# Values of electron affinity and minimum direct gap for single layers

Below are 7 single layers. Their electron affinity and minimum direct gap come from calculations with r2SCAN+D3(BJ), run in VASP. Before these calculations, each structure had been relaxed with PBEsol.

| crystal | electron affinity (eV) | minimum direct gap (eV) |
|---|---|---|
| MgZnCl4 | 2.812 | 5.485 |
| ZnCdCl4 | 3.196 | 4.959 |
| CaZnCl4 | 3.326 | 5.071 |
| GeP | 3.893 | 2.094 |
| Bi2Te3 | 4.238 | 1.490 |
| PbP | 4.721 | 0.832 |
| Bi2Se3 | 4.927 | 1.567 |

- The electron affinity is largest for Bi2Se3 (4.927 eV) and smallest for MgZnCl4 (2.812 eV).
- The minimum direct gap and the electron affinity tend to move in opposite directions. A crystal with a larger minimum direct gap usually has a smaller electron affinity.
- Not every pair fits. Compare CaZnCl4 (minimum direct gap 5.071 eV, electron affinity 3.326 eV) with ZnCdCl4 (minimum direct gap 4.959 eV, electron affinity 3.196 eV). The minimum direct gap is larger for CaZnCl4, and yet the electron affinity is larger.
- The 3 crystals that contain chlorine have a mean electron affinity of 3.111 eV. For the rest, the mean is 4.445 eV.